# Calculated surface energy and mean nearest-neighbour distance of films that contain magnesium

Here are 9 films that contain magnesium with their surface energy and mean nearest-neighbour distance. Every value comes from a PET-OMat-S calculation run in UPET 0.3.1.

```json
[
  {"crystal": "MgZnHgTe3(11-20)", "crystal structure": "P3m1", "film": "11.2 Å", "surface energy (J/m²)": 0.19, "mean nearest-neighbour distance (Å)": 2.7214},
  {"crystal": "MgCd2SeS2(11-20)", "crystal structure": "P3m1", "film": "6.3 Å", "surface energy (J/m²)": 0.41, "mean nearest-neighbour distance (Å)": 2.4836},
  {"crystal": "Mg2Sn(111)", "crystal structure": "antifluorite", "film": "3.9 Å", "surface energy (J/m²)": 0.47, "mean nearest-neighbour distance (Å)": 2.8798},
  {"crystal": "MgCd(110)", "crystal structure": "Pmma", "film": "5.5 Å", "surface energy (J/m²)": 0.48, "mean nearest-neighbour distance (Å)": 2.9595},
  {"crystal": "MgS(10-10)", "crystal structure": "P6_3mc", "film": "10.3 Å", "surface energy (J/m²)": 0.65, "mean nearest-neighbour distance (Å)": 2.3917},
  {"crystal": "Mg2Si(110)", "crystal structure": "antifluorite", "film": "8.9 Å", "surface energy (J/m²)": 0.76, "mean nearest-neighbour distance (Å)": 2.7022},
  {"crystal": "MgGeN2(010)", "crystal structure": "Pna2_1", "film": "13.3 Å", "surface energy (J/m²)": 1.65, "mean nearest-neighbour distance (Å)": 1.9019},
  {"crystal": "Mg3ZnO4(010)", "crystal structure": "C2/m", "film": "4.5 Å", "surface energy (J/m²)": 2.01, "mean nearest-neighbour distance (Å)": 2.0492},
  {"crystal": "Mg2SiSnN4(100)", "crystal structure": "I-4", "film": "7.1 Å", "surface energy (J/m²)": 2.65, "mean nearest-neighbour distance (Å)": 1.8628}
]
```

No crystal in the table exceeds the mean nearest-neighbour distance of MgCd(110), at 2.9595 Å, and none falls below that of Mg2SiSnN4(100), at 1.8628 Å. The surface energy generally moves against the mean nearest-neighbour distance. Crystals with a larger mean nearest-neighbour distance mostly show a lower surface energy, even if not all of them do. Compare MgCd(110) with MgZnHgTe3(11-20). MgCd(110) has a larger mean nearest-neighbour distance, 2.9595 Å against 2.7214 Å, and still its surface energy, at 0.48 J/m², is higher than that of MgZnHgTe3(11-20), at 0.19 J/m².